## Calculated density, effective hole mass and minimum direct gap of crystals that contain indium

For this exercise we computed the density, effective hole mass and minimum direct gap of 6 crystals that contain indium with r2SCAN, using VASP 6.6.1, and collected the results in the following table.

| crystal | structure | density (g/cm³) | hole mass (mₑ) | minimum direct gap (eV) |
|---|---|---|---|---|
| In4CdP4S | R3m | 4.699 | 0.209 | 0.92 |
| AlInAg2Te4 | I-4 | 5.571 | 0.257 | 1.06 |
| AlGa4InN6 | P3m1 | 5.857 | 0.649 | 1.24 |
| AlIn2SbAs2 | I-4m2 | 5.135 | 0.094 | 0.45 |
| SrLaInO4 | I4mm | 6.269 | 0.715 | 4.10 |
| YAlIn2O6 | R3 | 6.085 | 2.027 | 3.07 |

On the whole, the minimum direct gap rises along with the density: where the density is higher, the minimum direct gap is usually larger too. Not every pair follows the trend. Compare AlIn2SbAs2 and In4CdP4S: the density is 5.135 g/cm³ for AlIn2SbAs2 and 4.699 g/cm³ for In4CdP4S, while the minimum direct gap is 0.45 eV and 0.92 eV, so here the minimum direct gap is smaller for the crystal whose density is higher. The density ranges from 4.699 g/cm³ for In4CdP4S up to 6.269 g/cm³ for SrLaInO4.